### Point defects in crystals that contain oxygen and their calculated defect formation energy, maximum shift of a host atom and gap between filled and empty levels

Gathered in the table are 13 point defects in crystals that contain oxygen, together with their defect formation energy, maximum shift of a host atom and gap between filled and empty levels as calculated with the unnamed plane-wave code using PBEsol.

| crystal | crystal structure | defect | defect formation energy (eV) | max. shift of a host atom (Å) | gap between filled and empty levels (eV) |
|---|---|---|---|---|---|
| HfSiO4 | I4_1/a | H interstitial, cell of 25 atoms | 3.443 | 0.157 | 0.000 |
| TaAlO4 | Pbcn | Ta-on-Al antisite, cell of 48 atoms | 3.332 | 0.244 | 0.066 |
| K2NbSbO6 | Pmm2 | K vacancy, cell of 39 atoms | 4.528 | 0.073 | 0.000 |
| GaInO3 | Cm | Ga vacancy (4-fold site), cell of 29 atoms | 8.783 | 0.720 | 0.021 |
| Sc2AlGaO6 | R3 | Sc vacancy (site 1 of 2), cell of 39 atoms | 12.932 | 0.210 | 0.000 |
| GaBO3 | R-3c | Ga vacancy, cell of 39 atoms | 10.244 | 0.142 | 0.000 |
| Ca2GeO4 | P2_1/c | Ge-on-Ca antisite (site 2 of 2), cell of 28 atoms | 4.815 | 0.452 | 3.143 |
| SiGeSn2O8 | P2 | Sn vacancy (site 1 of 2), cell of 47 atoms | 11.295 | 0.219 | 0.000 |
| K3NbO8 | I-42m | K vacancy (12-fold site), cell of 23 atoms | 3.948 | 0.123 | 0.000 |
| YScSi2O7 | C2/m | Si interstitial, cell of 45 atoms | 4.391 | 0.921 | 1.465 |
| SnSiO4 | P2 | O vacancy (site 4 of 6), cell of 35 atoms | 2.285 | 1.727 | 2.289 |
| Ti2SiGeO8 | Immm | O vacancy (next to 1 Ge, 1 Si and 1 Ti), cell of 35 atoms | 4.433 | 0.646 | 0.904 |
| AlInCu2O4 | C2/m | O vacancy (next to 2 Al, 1 Cu and 1 In), −0.5% biaxial strain in the (001) plane, cell of 31 atoms | 4.003 | 0.829 | 1.517 |

On the whole, the maximum shift of a host atom and the gap between filled and empty levels rise together: where the maximum shift of a host atom is larger, the gap between filled and empty levels is usually larger too. One departure from the trend concerns the Si interstitial in YScSi2O7 and the Ge-on-Ca antisite in Ca2GeO4. Although the maximum shift of a host atom of the Si interstitial in YScSi2O7 is larger, at 0.921 Å compared with 0.452 Å, its gap between filled and empty levels is smaller, 1.465 eV against 3.143 eV. The 3 crystals that contain gallium have a mean gap between filled and empty levels of 0.007 eV, compared with 0.938 eV for the remainder.

Only neutral defects are considered, and their energies are stated for atoms exchanged with the pure elements.